Results for crystals of space group Imm2: density, band gap and mean nearest-neighbour distance

For 8 crystals of space group Imm2, the density, band gap and mean nearest-neighbour distance were calculated with PBEsol, using Quantum ESPRESSO 7.5, and the results are collected in the table.

```
crystal,density (g/cm³),band gap (eV),mean nearest-neighbour distance (Å)
Al2W2SO7,7.06,0.000,1.88
V4Ni4N,7.59,0.000,2.02
Ga3Sb2As,5.51,0.000,2.52
ZrHfV2Re2,12.59,0.000,2.73
Ga2Se3,5.13,0.506,2.38
Mg2Zn2CdO5,4.91,1.144,1.99
NaLiC2,1.50,3.317,1.82
TiGeO4,3.19,3.582,1.80
```

In most pairs of crystals, the one with the larger band gap has the lower density. The tendency does not hold for TiGeO4 compared with NaLiC2. With 3.582 eV its band gap is larger than the 3.317 eV of NaLiC2, while its density of 3.19 g/cm³ is higher than 1.50 g/cm³.